The following table holds results for 13 crystals of three elements, namely their density, Young's modulus, mean nearest-neighbour distance and bulk modulus. These were computed with PET-OMat-S in UPET.

```
crystal,structure,density (g/cm³),Young's modulus (GPa),mean nearest-neighbour distance (Å),bulk modulus (GPa)
AlWN2,Imm2,10.29,351.3,2.116,270.78
YInN2,P3m1,5.60,101.3,2.213,107.15
Hf4CN2,I-4m2,13.18,329.9,2.243,218.46
GdYN2,P4/mmm,7.53,264.2,2.471,149.11
ZrVNi4,C2/m,8.00,147.2,2.490,162.97
AlNiCu2,F-43m,7.39,94.6,2.495,150.19
Al3NiCu2,P-3m1,5.80,120.5,2.519,133.19
Li5ZrP3,C2/c,2.27,75.0,2.536,46.58
KIrS2,P-3m1,5.90,100.2,2.612,69.02
In2AsP,P-4m2,4.97,72.6,2.615,52.68
In3Sb2P,I-4m2,5.19,56.8,2.748,42.50
In6Sb5As,Cm,5.37,47.5,2.810,39.75
AuRhPb4,I422,12.65,43.0,3.000,61.35
```

The highest Young's modulus in the table belongs to AlWN2 (351.3 GPa), and the lowest to AuRhPb4 (43.0 GPa). In this table, a higher Young's modulus mostly goes along with a smaller mean nearest-neighbour distance. YInN2 and GdYN2 are one counterexample. The Young's modulus of GdYN2 (264.2 GPa) is higher than that of YInN2 (101.3 GPa), but the mean nearest-neighbour distance of GdYN2 (2.471 Å) is larger than that of YInN2 (2.213 Å).